**Band gaps across crystals of space group Imm2**

The table below collects the band gaps for 9 crystals of space group Imm2, computed with LDA in CP2K 2026.2. One thing to keep in mind is that the structures were relaxed beforehand with a different method, r2SCAN. The mean atomic mass column isn't a calculated result, since it simply follows from the formula.

\begin{tabular}{lrr}
\hline
crystal & band gap (eV) & mean atomic mass (u) \\
\hline
ZnCdHgTe3 & 0.15 & 127 \\
Hg5SeS4 & 0.00 & 121 \\
Cd3Te2Se & 0.31 & 112 \\
Cd5SeS4 & 0.58 & 77 \\
Zn5SeS4 & 1.56 & 53 \\
Si3Ge2 & 0.39 & 46 \\
MgZn4S5 & 2.01 & 45 \\
AlGaCu2O4 & 1.36 & 36 \\
Al2Ga3N5 & 2.47 & 33 \\
\hline
\end{tabular}

Broadly, crystals with a higher mean atomic mass have a smaller band gap, though not every pair follows this. Take ZnCdHgTe3 and Hg5SeS4, though. The mean atomic mass of ZnCdHgTe3 is higher, 127 u to 121 u, but its band gap, at 0.15 eV, is larger than the 0.00 eV of Hg5SeS4. Look at this series, where one element moves down its group and nothing else changes: Zn5SeS4 1.56 eV, Cd5SeS4 0.58 eV, Hg5SeS4 0.00 eV. The band gap goes down every time. If we look down the band gap column, Al2Ga3N5 has the largest band gap, 2.47 eV, while Hg5SeS4 has the smallest band gap, 0.00 eV.

Measured band gaps are usually larger than those calculated with LDA.